### Crystals of space group R-3m that contain platinum: formation energy, density and mean nearest-neighbour distance

Listed below are 8 crystals of space group R-3m that contain platinum with their formation energy, density and mean nearest-neighbour distance, as obtained from PBEsol calculations in VASP.

| crystal | formation energy (eV/atom) | density (g/cm³) | mean nearest-neighbour distance (Å) |
|---|---|---|---|
| Ga2NiPt4Re | −0.09 | 16.8 | 2.5587 |
| ZnPtO2 | −0.84 | 10.8 | 1.9541 |
| CaPtO2 | −1.46 | 7.5 | 1.9908 |
| Ag4Pt | −0.02 | 12.9 | 2.8162 |
| YPt3B | −0.75 | 14.4 | 2.3016 |
| Mg2Pt3O8 | −1.29 | 8.3 | 2.0335 |
| HgPt6Sn | −0.09 | 19.0 | 2.7083 |
| Cu6Pt | −0.02 | 11.3 | 2.5198 |

For the 3 entries that contain oxygen, the mean formation energy is −1.20 eV/atom, compared with −0.19 eV/atom for all other entries. Crystals with a larger mean nearest-neighbour distance tend to have a higher formation energy. The tendency does not hold in every case. Compare HgPt6Sn and Cu6Pt: the former has the larger mean nearest-neighbour distance (2.7083 Å against 2.5198 Å), but its formation energy is lower (−0.09 eV/atom against −0.02 eV/atom).